Below are the density and lattice parameter a of 8 crystals of space group F-43m. These were computed, not measured. We used PBEsol+U as run in Quantum ESPRESSO. Unlike the other columns, the mean atomic mass was not computed. It was derived from the formula.

| crystal | density (g/cm³) | mean atomic mass (u) | a (Å) |
|---|---|---|---|
| CsRbKCrF6 | 4.0 | 42.3 | 8.90 |
| ZrSiO4 | 2.2 | 30.6 | 8.23 |
| HfSiO4 | 3.3 | 45.1 | 8.18 |
| SrLaTaZnO6 | 7.5 | 56.9 | 7.97 |
| SrLaNbZnO6 | 6.3 | 48.1 | 7.96 |
| SrMgHfTiO6 | 5.8 | 43.4 | 7.93 |
| SrYTaZnO6 | 7.0 | 51.9 | 7.91 |
| TiSiO4 | 1.9 | 23.3 | 7.90 |

No clear pattern connected lattice parameter a with density among these crystals. SrYTaZnO6 and TiSiO4 had nearly the same lattice parameter a, 7.91 Å and 7.90 Å. Their density differed clearly: 7.0 g/cm³ against 1.9 g/cm³. In TiSiO4 7.90 Å, ZrSiO4 8.23 Å, HfSiO4 8.18 Å, one element moved down its group. The lattice parameter a followed no single direction.

A calculation of this kind says nothing on whether a crystal can be made. Some of these are known only on paper.